Calculations with optB88-vdW in SIESTA 5.4.2 give the effective electron mass and minimum direct gap of the 16 crystals that contain germanium listed in the table below.

\begin{tabular}{lrrr}
\hline
crystal & structure & electron mass (mₑ) & minimum direct gap (eV) \\
\hline
CsGeI2Cl & Pmm2 & 0.16 & 0.79 \\
Zn2CdGeO4 & Pm & 1.08 & 1.84 \\
ZrHfGe2O6 & Pmm2 & 0.53 & 1.77 \\
Ca2SiGeN4 & I-4 & 0.36 & 3.57 \\
Li2MoGeO6 & R-3 & 0.99 & 2.38 \\
Mg2SiGeN4 & I-4 & 0.29 & 3.40 \\
Sr2SiGeN4 & I-4 & 0.34 & 3.41 \\
Sc4GeTe7 & P-3m1 & 0.75 & 1.07 \\
Si3Ge3N8 & Pm & 0.40 & 3.00 \\
Ge7SnTe8 & Cm & 0.31 & 0.63 \\
Al2GeSe & I-42d & 0.10 & 1.34 \\
Ge2SeS & Pmn2\_1 & 0.31 & 1.17 \\
ZnGeN2 & R-3m & 0.51 & 0.75 \\
ZrGeCl6 & P-31m & 2.15 & 2.55 \\
MgGeO3 & C2/c & 0.36 & 2.88 \\
CsGeI2Br & Pmm2 & 0.55 & 0.73 \\
\hline
\end{tabular}

The largest effective electron mass in the table belongs to ZrGeCl6 (2.15 mₑ), the smallest to Al2GeSe (0.10 mₑ). If one sorts the table by effective electron mass, the minimum direct gap shows no clear pattern along the list. The series Mg2SiGeN4 0.29 mₑ, Ca2SiGeN4 0.36 mₑ, Sr2SiGeN4 0.34 mₑ differs in one element only, which descends through one group of the periodic table. Along it the effective electron mass does not move steadily up or down.